Here you find 17 point defects in crystals that contain antimony with their outward shift of the neighbours and maximum gap near the Fermi level, all calculated with rev-vdW-DF2 using VASP 6.6.1.

| crystal | crystal structure | defect | mean outward shift of neighbours (Å) | max. gap near the Fermi level (eV) |
|---|---|---|---|---|
| SnSb2Te2S2 | R3m | Sn vacancy, cell of 27 atoms | 0.124 | 0.357 |
| GeSb2Se4 | R3m | Sb-on-Ge antisite, cell of 28 atoms | 0.065 | 0.292 |
| SnBiSbSe4 | R3m | Bi vacancy, cell of 27 atoms | 0.056 | 0.343 |
| GeBi3SbTe7 | P3m1 | Bi-on-Te antisite (site 2 of 7), cell of 36 atoms | -0.026 | 0.287 |
| Sb2Te3 | R-3m | Sb vacancy, cell of 34 atoms | -0.046 | 0.243 |
| GeBi2Sb2Te7 | P3m1 | Sb-on-Bi antisite (site 2 of 2), cell of 36 atoms | -0.048 | 0.229 |
| Bi3SbTe4S2 | R3m | Te-on-Bi antisite (site 1 of 3), cell of 30 atoms | -0.055 | 0.210 |
| GeSb4Te7 | P-3m1 | Sb vacancy (site 1 of 2), cell of 35 atoms | -0.066 | 0.275 |
| GeSb2Te2Se2 | R3m | Te vacancy (next to 3 Ge and 3 Sb), cell of 27 atoms | -0.075 | 0.235 |
| Ge2SbAsTe5 | P3m1 | Te vacancy (next to 3 Ge and 3 Sb), cell of 35 atoms | -0.079 | 0.293 |
| GeSb2S4 | R3m | Ge vacancy, cell of 27 atoms | -0.102 | 0.243 |
| SnSb2Te4 | R-3m | Te vacancy (3-fold site), cell of 27 atoms | -0.111 | 0.215 |
| SnBiSbTe4 | R3m | Te vacancy (next to 3 Bi), cell of 27 atoms | -0.142 | 0.315 |
| ScGe2SbTe5 | P3m1 | Sc-on-Sb antisite, cell of 36 atoms | -0.144 | 0.631 |
| SbSI | Pnma | S vacancy, cell of 23 atoms | -0.148 | 1.368 |
| Ge2BiSb3Te8 | Pm | Te vacancy (site 6 of 8), cell of 27 atoms | -0.153 | 0.202 |
| GeBiSb3Te7 | P3m1 | Te vacancy (site 6 of 7), cell of 35 atoms | -0.158 | 0.231 |

The maximum gap near the Fermi level and outward shift of the neighbours columns show no clear relation to each other. Compare the Sb-on-Ge antisite in GeSb2Se4 and the Te vacancy in Ge2SbAsTe5: almost equal in maximum gap near the Fermi level, at 0.292 eV and 0.293 eV, yet far apart in outward shift of the neighbours, at 0.065 Å and -0.079 Å. If I take only the 3 crystals that contain selenium, the mean outward shift of the neighbours is 0.015 Å. Without them it is -0.082 Å. The largest outward shift of the neighbours in the table belongs to the Sn vacancy in SnSb2Te2S2 (0.124 Å), the smallest to the Te vacancy in GeBiSb3Te7 (-0.158 Å).